**Defect formation energy and gap between filled and empty levels of point defects in crystals that contain aluminium**

We calculated the defect formation energy and gap between filled and empty levels of 8 point defects in crystals that contain aluminium with PBE, running the calculations in SIESTA 5.4.2. The table gathers the results.

| crystal | crystal structure | defect | defect formation energy (eV) | gap between filled and empty levels (eV) |
|---|---|---|---|---|
| Al3InN4 | P3m1 | Al-on-In antisite, cell of 32 atoms | -3.780 | 2.0 |
| AlInSbAs | R3m | Sb-on-As antisite, cell of 28 atoms | 0.481 | 0.2 |
| AlBN2 | Cm | B-on-Al antisite (4-fold site), cell of 32 atoms | 0.955 | 2.3 |
| AlIn4As5 | R3m | As vacancy (site 3 of 5), cell of 29 atoms | 2.141 | 0.0 |
| AlSb | Cmc2_1 | Al interstitial, −1% biaxial strain in the (10-10) plane, cell of 33 atoms | 2.637 | 0.0 |
| Al2SbP | P-4m2 | Al-on-P antisite, cell of 32 atoms | 3.006 | 0.0 |
| Al2PN | P3m1 | Al-on-P antisite, cell of 36 atoms | 3.465 | 0.0 |
| Al8GaInAs10 | Cm | As vacancy (site 8 of 10), cell of 39 atoms | 3.843 | 0.0 |

Sort the rows by defect formation energy and the gap between filled and empty levels mostly drops as you go, so a higher defect formation energy usually means a smaller gap between filled and empty levels. The trend breaks for the B-on-Al antisite in AlBN2 and the Al-on-In antisite in Al3InN4: the B-on-Al antisite in AlBN2 has a higher defect formation energy (0.955 eV, against -3.780 eV for the Al-on-In antisite in Al3InN4), but the gap between filled and empty levels of the B-on-Al antisite in AlBN2 is larger, at 2.3 eV against 2.0 eV.

Start by finding the ends of the range. The As vacancy in Al8GaInAs10 has the highest defect formation energy in the table, 3.843 eV, and the Al-on-In antisite in Al3InN4 has the lowest defect formation energy, -3.780 eV. If we take only the crystals that contain nitrogen, there are 3 of them, and their mean defect formation energy is 0.213 eV. The remaining ones come to 2.422 eV.

The defect energies are for neutral defects, with atoms exchanged with the pure elements.